Summary of band gaps for crystals of two elements

Below are the band gaps of 7 crystals of two elements, as calculated using HSEsol in VASP. Before these calculations, all structures had been relaxed using PBEsol. Mean atomic mass is included for reference. It is set by the formula and is not a calculated quantity.

| crystal | structure | band gap (eV) | mean atomic mass (u) |
|---|---|---|---|
| AlSb | Pa-3 | 0.5 | 74 |
| GdS | zinc blende | 0.0 | 95 |
| WTe2 | Pa-3 | 0.0 | 146 |
| NaH | rock salt | 4.7 | 12 |
| Lu2O3 | P-3m1 | 5.5 | 80 |
| ScN | WC type | 0.8 | 29 |
| BiAs | NiAs type | 0.0 | 142 |

Broadly, band gap and mean atomic mass move in opposite directions: where the band gap is larger, the mean atomic mass is usually lower. Compare Lu2O3 with ScN: band gap 5.5 eV against 0.8 eV, mean atomic mass 80 u against 29 u. Here the larger band gap comes with a higher mean atomic mass, contrary to the tendency.